## Crystals that contain tantalum, Debye temperature, longitudinal speed of sound and elastic constant C44

Calculated values of the Debye temperature, longitudinal speed of sound and elastic constant C44 follow for 11 crystals that contain tantalum. The method is optB88-vdW, and the program is CP2K.

| crystal | structure | elastic Debye temperature (K) | longitudinal speed of sound (km/s) | C44 (GPa) |
|---|---|---|---|---|
| LiTaTe2 | P6_3/mmc | 243.51 | 3.60 | 33.0 |
| TaSi | rock salt | 346.37 | 5.02 | 38.0 |
| LiTaSe2 | P6_3/mmc | 316.50 | 4.23 | 45.0 |
| TaN | rock salt | 417.03 | 5.64 | 54.7 |
| TaVMo | P3m1 | 314.29 | 5.05 | 78.7 |
| TaAs | I4_1md | 346.33 | 4.92 | 82.4 |
| TaC | zinc blende | 380.87 | 5.47 | 93.9 |
| TiTaC2 | P4/mmm | 697.19 | 7.68 | 191.0 |
| TaP | WC type | 441.06 | 5.76 | 191.7 |
| HfTaC2 | P4/mmm | 568.91 | 6.43 | 192.6 |
| TaN | NiAs type | 550.93 | 6.33 | 266.5 |

The highest elastic constant C44 belongs to TaN (NiAs type) (266.5 GPa), the lowest elastic constant C44 to LiTaTe2 (33.0 GPa). The elastic constant C44 and the longitudinal speed of sound tend to rise together.

TaAs and TaN (rock salt) run against this tendency. TaAs has the higher elastic constant C44, 82.4 GPa against 54.7 GPa, but its longitudinal speed of sound, 4.92 km/s, is lower than the 5.64 km/s of TaN (rock salt). TiTaC2 and TaP have nearly the same elastic constant C44 (191.0 GPa and 191.7 GPa) but clearly different values of longitudinal speed of sound (7.68 km/s and 5.76 km/s).